Calculations with r2SCAN+rVV10 in the unnamed code give the gap between filled and empty levels and maximum shift of a host atom of the 13 oxygen vacancies shown in the table.

```
crystal     crystal structure                                                    defect  gap between filled and empty levels (eV)  max. shift of a host atom (Å)
MgO                 rock salt                               O vacancy, cell of 53 atoms                                       3.3                          0.011
Mg14Ge5O24               Pbam                 O vacancy (site 3 of 9), cell of 85 atoms                                       3.1                          0.197
Ge2SnO6                    C2                 O vacancy (site 3 of 3), cell of 35 atoms                                       3.1                          0.310
ScZn3AlO6                 R3m                 O vacancy (site 2 of 6), cell of 32 atoms                                       3.0                          0.265
Sr2GaSbO6                I4/m                 O vacancy (4-fold site), cell of 39 atoms                                       2.0                          0.222
Y2ScAlO6                   R3  O vacancy (next to 1 Al, 1 Sc and 2 Y), cell of 39 atoms                                       1.8                          0.071
Mg2ZnCdO4              P4/mmm       O vacancy (next to 2 Cd and 4 Mg), cell of 31 atoms                                       1.8                          0.647
LiGaMo2O8                 P-1                 O vacancy (site 6 of 8), cell of 23 atoms                                       1.5                          0.219
Ba3Nb2ZnO9              P-3m1       O vacancy (next to 1 Nb and 1 Zn), cell of 29 atoms                                       1.0                          0.592
Mg6NiO8                 Fm-3m                 O vacancy (5-fold site), cell of 59 atoms                                       0.3                          0.225
SrTiO3       cubic perovskite                               O vacancy, cell of 39 atoms                                       0.0                          0.107
WO3                    P6/mmm                 O vacancy (site 2 of 2), cell of 23 atoms                                       0.0                          0.104
Ti3O                    P-31c                 O vacancy (site 2 of 2), cell of 47 atoms                                       0.0                          0.016
```

The maximum shift of a host atom of the O vacancy in Sr2GaSbO6 (0.222 Å) is close to that of the O vacancy in Mg6NiO8 (0.225 Å), while the gap between filled and empty levels is 2.0 eV and 0.3 eV respectively. Here maximum shift of a host atom gives no clear indication of gap between filled and empty levels.